# Debye temperature, longitudinal speed of sound and Poisson's ratio across crystals of four elements

This entry records Debye temperature, longitudinal speed of sound and Poisson's ratio for 9 crystals of four elements. None of the values are measured: each comes from an HSE12s calculation in the unnamed code.

| crystal | elastic Debye temperature (K) | longitudinal speed of sound (km/s) | Poisson's ratio |
|---|---|---|---|
| Ga2Cu2Te3S (C2) | 256 | 4.1 | 0.280 |
| GaCuTeS (Cc) | 284 | 4.4 | 0.283 |
| Ga2Cu2TeS3 (C2) | 316 | 4.8 | 0.288 |
| YScAg2S4 (Cmm2) | 329 | 5.0 | 0.290 |
| AlGaAu2O4 (R-3m) | 400 | 5.4 | 0.332 |
| LiCoIrSi (F-43m) | 535 | 6.1 | 0.240 |
| AlGaCu2O4 (R-3m) | 545 | 7.0 | 0.325 |
| Al4Co2AgRu (I4/mmm) | 562 | 6.8 | 0.244 |
| Al4Co2RhRu (I4/mmm) | 645 | 7.5 | 0.218 |

Taken across the table, the crystals with the higher Debye temperature mostly show the higher longitudinal speed of sound too. Compare Al4Co2AgRu and AlGaCu2O4. Although Al4Co2AgRu has the higher Debye temperature (562 K, with 545 K for AlGaCu2O4), its longitudinal speed of sound is lower, at 6.8 km/s against 7.0 km/s.